# Computed surface energy, electron affinity and minimum direct gap for films that contain chlorine

The surface energy, electron affinity and minimum direct gap of the 15 films that contain chlorine in the following table are calculated values, obtained with LDA as implemented in GPAW 26.7.0.

\begin{tabular}{lrrrrr}
\hline
crystal & crystal structure & film & surface energy (J/m²) & electron affinity (eV) & minimum direct gap (eV) \\
\hline
YClO(101) & P4/nmm & 9.9 Å & 1.343 & 2.449 & 4.32 \\
Ba2PCl(11-20) & R-3m & 4.6 Å & 0.589 & 1.916 & 1.22 \\
Li2LuCl5(100) & I4/m & 12.1 Å & 0.539 & 4.246 & 3.27 \\
LiCl(110) & rock salt & 5.4 Å & 0.516 & 1.957 & 4.55 \\
CaMoS2Cl(100) & I-4m2 & 7.6 Å & 0.413 & 5.070 & 0.24 \\
K2BrCl(10-10) & R-3m & 7.6 Å & 0.410 & 2.622 & 2.57 \\
Na2BrCl(11-20) & R-3m & 11.9 Å & 0.392 & 2.338 & 3.89 \\
K2ICl(11-20) & R-3m & 6.8 Å & 0.282 & 1.982 & 3.51 \\
CsCl(110) & CsCl type & 14.0 Å & 0.237 & 1.115 & 4.56 \\
KAuCl4(100) & I4/mcm & 7.1 Å & 0.174 & 5.528 & 1.60 \\
RbKCl2(110) & P4/mmm & 9.4 Å & 0.166 & 1.454 & 4.82 \\
CsICl2(11-20) & R-3m & 6.0 Å & 0.132 & 4.023 & 2.40 \\
Cs2GeCl6(111) & Fm-3m & 5.7 Å & 0.131 & 4.412 & 2.31 \\
Cs2SnCl6(111) & Fm-3m & 17.3 Å & 0.124 & 4.452 & 2.48 \\
Cs2TeCl6(111) & Fm-3m & 11.6 Å & 0.120 & 3.687 & 2.58 \\
\hline
\end{tabular}

Among the entries, KAuCl4(100) has the largest electron affinity at 5.528 eV, while CsCl(110) has the smallest, at 1.115 eV. The electron affinity and the minimum direct gap tend to move in opposite directions: where the electron affinity is larger, the minimum direct gap is mostly smaller. This is not without exceptions. Li2LuCl5(100), whose electron affinity of 4.246 eV is larger than that of Ba2PCl(11-20) (1.916 eV), has a minimum direct gap of 3.27 eV, which is larger than the 1.22 eV of Ba2PCl(11-20).